We calculated the band gap, mean nearest-neighbour distance and lattice parameter b of 12 crystals of space group Pm that contain nitrogen with PBEsol. The calculations were run in SIESTA. The results are in the table. We did not calculate the mean atomic mass. It comes directly from the formula of each crystal. The band gaps here come from PBEsol. These are usually smaller than measured band gaps.

| crystal | mean atomic mass (u) | band gap (eV) | mean nearest-neighbour distance (Å) | b (Å) |
|---|---|---|---|---|
| GaIn3AsN3 | 66 | 0.00 | 2.16 | 3.565 |
| YAl3N4 | 28 | 2.22 | 1.92 | 3.272 |
| Ga2In6As7N | 85 | 0.00 | 2.46 | 4.142 |
| Hf3Si3N8 | 52 | 2.16 | 1.82 | 3.151 |
| Ti3Si3N8 | 24 | 1.68 | 1.79 | 3.047 |
| NbWCN | 76 | 0.00 | 2.04 | 3.016 |
| Ta4W2CN5 | 98 | 0.00 | 2.06 | 2.874 |
| Al5InP4N2 | 33 | 0.43 | 2.13 | 3.690 |
| Zr3Si3N8 | 34 | 1.86 | 1.83 | 3.160 |
| Si5SnN8 | 27 | 2.82 | 1.76 | 2.996 |
| V3In3N8 | 44 | 1.27 | 1.87 | 3.317 |
| Na2H2IN | 31 | 0.00 | 1.88 | 3.278 |

In the series Ti3Si3N8 1.68 eV, Zr3Si3N8 1.86 eV, Hf3Si3N8 2.16 eV, one element moves down its group. The band gap goes up every time. There is a trend in the table. Crystals with a larger mean nearest-neighbour distance tend to have a smaller band gap.

Compare YAl3N4 with Ti3Si3N8. The mean nearest-neighbour distance is larger for YAl3N4 (1.92 Å) than for Ti3Si3N8 (1.79 Å). But the band gap of YAl3N4 (2.22 eV) is larger than that of Ti3Si3N8 (1.68 eV). A similar mean nearest-neighbour distance does not mean a similar band gap. V3In3N8 and Na2H2IN have 1.87 Å and 1.88 Å for mean nearest-neighbour distance. For band gap they have 1.27 eV and 0.00 eV. We split the table into two groups. The 4 crystals that contain silicon have a mean band gap of 2.13 eV. The others average 0.49 eV.